## Exercise: Fermi velocity and Poisson's ratio for a set of crystals of space group P4/mmm

Consider the following 9 crystals of space group P4/mmm. Their Fermi velocity and Poisson's ratio were calculated using the unnamed plane-wave code at the HSE06 level, and the results are given in the table. The mean atomic mass is not a result of the calculations. It follows directly from the chemical formula.

| crystal | mean Fermi velocity (×10⁵ m/s) | Poisson's ratio | mean atomic mass (u) |
|---|---|---|---|
| NiPt2Sn | 4.02 | 0.33 | 141.9 |
| InMo3 | 4.22 | 0.28 | 100.7 |
| La2CuPd | 4.85 | 0.37 | 111.9 |
| NbCo2Rh | 5.15 | 0.25 | 78.4 |
| NbAlCu2 | 6.36 | 0.30 | 61.7 |
| NbAu3 | 7.34 | 0.37 | 171.0 |
| In2Rh | 9.07 | 0.31 | 110.8 |
| In2Ni | 9.16 | 0.30 | 96.1 |
| NiAu2Sn | 9.35 | 0.44 | 142.8 |

At one end of the range of Poisson's ratios stands NiAu2Sn, with 0.44. At the other end is NbCo2Rh, with 0.25. As a general tendency, where the Poisson's ratio is higher, the mean atomic mass is higher too. This does not hold for every pair. Although the Poisson's ratio of NbAlCu2 (0.30) is higher than that of InMo3 (0.28), the mean atomic mass of NbAlCu2 is lower: 61.7 u against 100.7 u.